Listed below are 6 crystals of three elements together with their volume per atom and transverse speed of sound. All values were calculated with SevenNet-l3i5 using SevenNet.

<table>
<tr><th>crystal</th><th>volume per atom (Å³)</th><th>transverse speed of sound (km/s)</th></tr>
<tr><td>Al8As7P (P3m1)</td><td>23.116</td><td>3.03</td></tr>
<tr><td>Hf2MnAs2 (Cm)</td><td>17.588</td><td>1.82</td></tr>
<tr><td>Al3CuRh (P-3m1)</td><td>15.452</td><td>2.74</td></tr>
<tr><td>CoCu3Pt3 (Imm2)</td><td>13.482</td><td>1.58</td></tr>
<tr><td>Cd2Ru2O7 (Fd-3m)</td><td>12.261</td><td>3.11</td></tr>
<tr><td>W3PN2 (P-62c)</td><td>11.651</td><td>2.84</td></tr>
</table>

When the volume per atom and the transverse speed of sound are compared across the table, no consistent relation is found. Among the listed crystals, the volume per atom is largest for Al8As7P, at 23.116 Å³, and smallest for W3PN2, at 11.651 Å³.